## Band gaps across crystals of space group Amm2 that contain nitrogen

For 10 crystals of space group Amm2 that contain nitrogen, the band gaps given here were computed with PBE+D3(BJ), using GPAW. The column of mean atomic masses is derived from the formulas and is independent of the calculations.

```
crystal    band gap (eV)  mean atomic mass (u)
AlB2N3              2.27                 15.10
AlB5P2N4            0.39                 16.58
AlB5P3N3            0.00                 18.00
GaB5P2N4            0.30                 20.15
AlPN2               0.00                 21.49
B5SbN6              0.00                 21.65
InB5P2N4            0.00                 23.90
In2B4P3N3           0.54                 33.99
MoGeN2F4            2.62                 34.07
VBiBr2N2            0.00                 74.62
```

The mean atomic mass and the band gap show no clear relation in this table. The crystals In2B4P3N3 and MoGeN2F4 have nearly the same mean atomic mass, 33.99 u and 34.07 u, but their band gap differs clearly, at 0.54 eV and 2.62 eV.